### Screening crystals of space group C2/m by minimum direct gaps

The table below lists the minimum direct gaps of 10 crystals of space group C2/m, calculated with PBE+D3(BJ) in GPAW. The mean atomic mass depends only on the formula, so it is not a result of the calculations.

| crystal | mean atomic mass (u) | minimum direct gap (eV) |
|---|---|---|
| NaInCl4 | 47 | 3.23 |
| Bi2Sb4Te3Se6 | 117 | 0.23 |
| BiSeS | 107 | 0.92 |
| InBr3 | 89 | 2.50 |
| Hf2SnS6 | 74 | 1.32 |
| BiSe2 | 122 | 0.68 |
| Pt2SnSe6 | 109 | 0.78 |
| YBr3 | 82 | 3.65 |
| CaMg2I6 | 94 | 3.49 |
| Hf3Se2S4 | 91 | 0.84 |

- In this set, a larger minimum direct gap generally comes with a lower mean atomic mass, although the relation is not strict.
- The trend has exceptions. CaMg2I6 has a larger minimum direct gap than Hf2SnS6 (3.49 eV against 1.32 eV), yet its mean atomic mass, 94 u, is higher than that of Hf2SnS6, 74 u.
- The tendency fails for YBr3 and NaInCl4 as well. Although YBr3 is the one with the larger minimum direct gap, at 3.65 eV versus 3.23 eV, its mean atomic mass of 82 u is higher than the 47 u of NaInCl4.
- For the other crystals the mean minimum direct gap is 2.84 eV, whereas the 5 crystals that contain selenium average 0.69 eV.